Calculated mean nearest-neighbour distance and transverse speed of sound for crystals of space group Cm

The table lists the mean nearest-neighbour distance and transverse speed of sound of 15 crystals of space group Cm, calculated with PET-OMAD-S in UPET 0.3.1.

| crystal | mean nearest-neighbour distance (Å) | transverse speed of sound (km/s) |
|---|---|---|
| Cd6HgTe6Se | 2.762 | 1.47 |
| MgCd7Te5Se3 | 2.697 | 1.53 |
| ZnCd2Hg2S5 | 2.447 | 1.77 |
| Ga3InBi2SbP | 2.549 | 1.79 |
| In2CdSnSb4 | 2.801 | 1.87 |
| Zn2Cd3Se2S3 | 2.427 | 2.04 |
| In4SbAsP2 | 2.589 | 2.17 |
| PdWSi | 2.522 | 2.36 |
| Al2In3SbP4 | 2.461 | 2.70 |
| Al3Ga3Sb2P4 | 2.401 | 3.08 |
| ScGaN2 | 1.985 | 3.47 |
| HfTaC2 | 2.236 | 3.48 |
| TaSi3Ge2C2 | 2.035 | 3.51 |
| ZrHf2TiN4 | 2.195 | 3.71 |
| Y2Sc4InN7 | 2.248 | 4.71 |

As a rule, the mean nearest-neighbour distance is smaller where the transverse speed of sound is higher, with some exceptions. In4SbAsP2 runs against this: its transverse speed of sound is higher than that of ZnCd2Hg2S5 (2.17 km/s against 1.77 km/s), yet its mean nearest-neighbour distance is larger (2.589 Å against 2.447 Å). Of the crystals listed, Y2Sc4InN7 has the highest transverse speed of sound, at 4.71 km/s, and Cd6HgTe6Se the lowest, at 1.47 km/s.